## A table of volumes per atom for crystals of space group C2/m

We calculated the volumes per atom of 9 crystals of space group C2/m using PBE as implemented in VASP 6.6.1. The table below collects the values. The column of mean atomic masses derived from the formulas, not from the calculations.

| crystal | volume per atom (Å³) | mean atomic mass (u) |
|---|---|---|
| CuSb2 | 23.3 | 102 |
| Ge4Bi2O | 22.2 | 103 |
| Be3Te2S | 20.8 | 52 |
| Y2Si3O | 19.6 | 46 |
| Ga | 19.2 | 70 |
| Si5Ge2 | 17.3 | 41 |
| Al2Cu | 15.7 | 39 |
| TiSi2 | 14.8 | 35 |
| TaH4 | 13.2 | 37 |

Broadly, the crystals with the higher mean atomic masses were also those with the larger volumes per atom. A counterexample came from Ge4Bi2O and CuSb2: with 103 u the mean atomic mass of Ge4Bi2O was higher than the 102 u of CuSb2, but its volume per atom of 22.2 Å³ was smaller than 23.3 Å³. At one end of the range was CuSb2, with a volume per atom of 23.3 Å³. At the other was TaH4, with 13.2 Å³.